Using SevenNet 0.13.0 with SevenNet-0, we computed the density and volume per atom of 13 crystals that contain silver. The results are listed in the table.

```
crystal             density (g/cm³)  volume per atom (Å³)
MgAg2SiTe4 (I-42m)            5.030                  32.1
CuAgHgSnSe4 (I-4)             6.128                  27.3
SrAgSBr (P4/nmm)              4.785                  26.7
GaAgSe2 (P-4m2)               5.407                  25.8
CoAg2SnS4 (I-42m)             4.793                  22.6
NaAgCl2 (P4/mmm)              3.735                  22.4
SrAg2Si2 (I4/mmm)             5.782                  20.7
NbAg (WC type)                9.274                  18.0
K2MnAgF6 (Fm-3m)              3.614                  16.3
Ag3Ru7 (P-6m2)               11.309                  15.1
Al2NiAg (P2/m)                6.161                  14.9
Na2LiAg2F5 (Imm2)             4.455                  13.6
Li3AgF4 (Im-3m)               3.919                  10.8
```

- The volume per atom and the density did not appear to be related in any clear way.
- The density was found by dividing the mean atomic mass by the volume per atom. With the mass in u and the volume in Å³, the result was multiplied by 1.6605 to give g/cm³.
- At the top end, the volume per atom of MgAg2SiTe4 was 32.1 Å³. At the bottom end was Li3AgF4, with a volume per atom of 10.8 Å³.
- Ag3Ru7 (15.1 Å³) and Al2NiAg (14.9 Å³) were nearly matched in volume per atom, but not in density, where Ag3Ru7 had 11.309 g/cm³ and Al2NiAg had 6.161 g/cm³.